Summary of calculated density of states near the Fermi level and work function in films with (010) faces

Here we summarize WC calculations in GPAW of the density of states near the Fermi level and work function for 10 films with (010) faces. The structures used here come from an earlier relaxation with r2SCAN.

\begin{tabular}{lrrrr}
\hline
crystal & crystal structure & film & DOS within 0.2 eV of the Fermi level (states/eV per atom) & work function (eV) \\
\hline
TiSi(010) & Cmmm & 4.1 Å & 0.58 & 3.68 \\
IrGe(010) & Pnma & 5.3 Å & 0.45 & 4.95 \\
Ta2W2Mo(010) & Cm & 9.0 Å & 0.77 & 4.75 \\
Ti2SiGe(010) & C2/m & 9.1 Å & 0.90 & 4.12 \\
CuAsS(010) & Pnma & 3.8 Å & 0.16 & 5.04 \\
Nb4As3P(010) & Cm & 6.8 Å & 0.50 & 4.14 \\
VCrAs2(010) & Pmc2\_1 & 18.5 Å & 0.71 & 3.51 \\
PdPtSi2(010) & Pmc2\_1 & 6.0 Å & 0.47 & 4.97 \\
ZrHfN2(010) & C2/m & 6.3 Å & 0.60 & 3.78 \\
WMoSi3Ge(010) & Amm2 & 9.1 Å & 0.47 & 4.38 \\
\hline
\end{tabular}

The work function and the density of states near the Fermi level tend to move in opposite directions, so a larger work function usually comes with a lower density of states near the Fermi level. One exception is Ta2W2Mo(010), with a work function of 4.75 eV and a density of states near the Fermi level of 0.77 states/eV per atom, compared with TiSi(010), with a work function of 3.68 eV and a density of states near the Fermi level of 0.58 states/eV per atom. Its work function is larger, but its density of states near the Fermi level is higher.